### Computed elastic constant C44, elastic constant C33 and Debye temperature for crystals of space group P3m1

The table below lists the elastic constant C44, elastic constant C33 and Debye temperature of 13 crystals of space group P3m1, all calculated with SevenNet-l3i5 in SevenNet.

| crystal | C44 (GPa) | C33 (GPa) | elastic Debye temperature (K) |
|---|---|---|---|
| TaNbN | 89 | 390 | 383.10 |
| ScGaN2 | 43 | 185 | 473.61 |
| MgSiN2 | 47 | 271 | 705.70 |
| Cu2AgAuSn4 | 25 | 95 | 160.96 |
| AlInSbP | 21 | 103 | 258.85 |
| CuAuSnBi | 21 | 101 | 145.38 |
| MgSnN2 | 46 | 175 | 442.99 |
| Si11Pb | 26 | 101 | 372.40 |
| AlCoCuIr | 49 | 289 | 352.71 |
| MgSnP2 | 19 | 105 | 286.76 |
| MgSnAs2 | 12 | 67 | 200.75 |
| Mg4SiSnO8 | 36 | 282 | 424.19 |
| CrW7N8 | 110 | 595 | 443.10 |

The highest elastic constant C44 in the table belongs to CrW7N8 (110 GPa). The lowest elastic constant C44 belongs to MgSnAs2 (12 GPa). Crystals with a higher elastic constant C33 tend to have a higher elastic constant C44 as well, though there are exceptions.

Exceptions exist. For MgSnP2, the elastic constant C33 is 105 GPa and the elastic constant C44 19 GPa, for Cu2AgAuSn4 they are 95 GPa and 25 GPa, so the elastic constant C33 of MgSnP2 is higher while its elastic constant C44 is lower. Mg4SiSnO8 also breaks the pattern relative to MgSnN2. With 282 GPa, its elastic constant C33 is higher than the 175 GPa of MgSnN2, while its elastic constant C44 is lower, at 36 GPa compared with 46 GPa.